Calculations with PBE in the unnamed code yield the density and volume per atom for 8 crystals of space group Pnnm. These values make up the table. Unlike the other columns, the mean atomic mass requires no calculation beyond the formula.

```json
[
  {"crystal": "BeRe2", "density (g/cm³)": 16.30, "volume per atom (Å³)": 12.9, "mean atomic mass (u)": 127},
  {"crystal": "Hf2O", "density (g/cm³)": 13.29, "volume per atom (Å³)": 15.5, "mean atomic mass (u)": 124},
  {"crystal": "PtSb2", "density (g/cm³)": 9.95, "volume per atom (Å³)": 24.4, "mean atomic mass (u)": 146},
  {"crystal": "Pb2B", "density (g/cm³)": 9.94, "volume per atom (Å³)": 23.7, "mean atomic mass (u)": 142},
  {"crystal": "BBi2", "density (g/cm³)": 9.93, "volume per atom (Å³)": 23.9, "mean atomic mass (u)": 143},
  {"crystal": "Ag2PdS2", "density (g/cm³)": 6.59, "volume per atom (Å³)": 19.5, "mean atomic mass (u)": 77},
  {"crystal": "Sn2F", "density (g/cm³)": 5.92, "volume per atom (Å³)": 24.0, "mean atomic mass (u)": 85},
  {"crystal": "Mg2Cl", "density (g/cm³)": 1.83, "volume per atom (Å³)": 25.4, "mean atomic mass (u)": 28}
]
```

- The volume per atom ranges from 12.9 Å³ for BeRe2 to 25.4 Å³ for Mg2Cl.
- The volume per atom and the density broadly run in opposite directions.
- One exception is PtSb2. Its volume per atom of 24.4 Å³ exceeds the 19.5 Å³ of Ag2PdS2, but its density (9.95 g/cm³) is higher than that of Ag2PdS2 (6.59 g/cm³).
- Of the two crystals, PtSb2 has the larger volume per atom. It is nonetheless the denser one. The reason is the mean atomic mass, which is 146 u for PtSb2 and 77 u for Ag2PdS2. The heavier atoms more than offset the extra volume.